Point defects in crystals that contain hydrogen: change in volume per atom and gap between filled and empty levels

The table lists 9 point defects in crystals that contain hydrogen with their change in volume per atom and gap between filled and empty levels. We calculate all values with PBE in the unnamed plane-wave code.

```json
[
  {"crystal": "AgHF2", "crystal structure": "R-3m", "defect": "O-doped, cell of 32 atoms", "change in volume (%)": -2.1, "gap between filled and empty levels (eV)": 0.00},
  {"crystal": "Ba3SrH6Se12N2", "crystal structure": "P-6", "defect": "S-doped, cell of 24 atoms", "change in volume (%)": -0.7, "gap between filled and empty levels (eV)": 0.19},
  {"crystal": "SrHBr", "crystal structure": "P4/nmm", "defect": "S-doped, cell of 48 atoms", "change in volume (%)": -0.4, "gap between filled and empty levels (eV)": 0.54},
  {"crystal": "Al2P3H3O9", "crystal structure": "P6_3/m", "defect": "N-doped, cell of 34 atoms", "change in volume (%)": 0.4, "gap between filled and empty levels (eV)": 0.94},
  {"crystal": "Fe2PbAs2H2O10", "crystal structure": "C2/m", "defect": "16.7% Pt", "change in volume (%)": 0.8, "gap between filled and empty levels (eV)": 0.04},
  {"crystal": "Al5HO8", "crystal structure": "P6_3mc", "defect": "Si-doped, cell of 28 atoms", "change in volume (%)": 2.5, "gap between filled and empty levels (eV)": 0.00},
  {"crystal": "CsPH2O4", "crystal structure": "P2_1/m", "defect": "Si-doped, cell of 32 atoms", "change in volume (%)": 5.0, "gap between filled and empty levels (eV)": 0.00},
  {"crystal": "InHO2", "crystal structure": "Pmn2_1", "defect": "P-doped, cell of 32 atoms", "change in volume (%)": 7.3, "gap between filled and empty levels (eV)": 0.60},
  {"crystal": "RbNaH2O2", "crystal structure": "Pm", "defect": "12.5% F, +1% biaxial strain in the (001) plane", "change in volume (%)": 8.6, "gap between filled and empty levels (eV)": 0.00}
]
```

We find no clear link between the gap between filled and empty levels and the change in volume per atom in these crystals.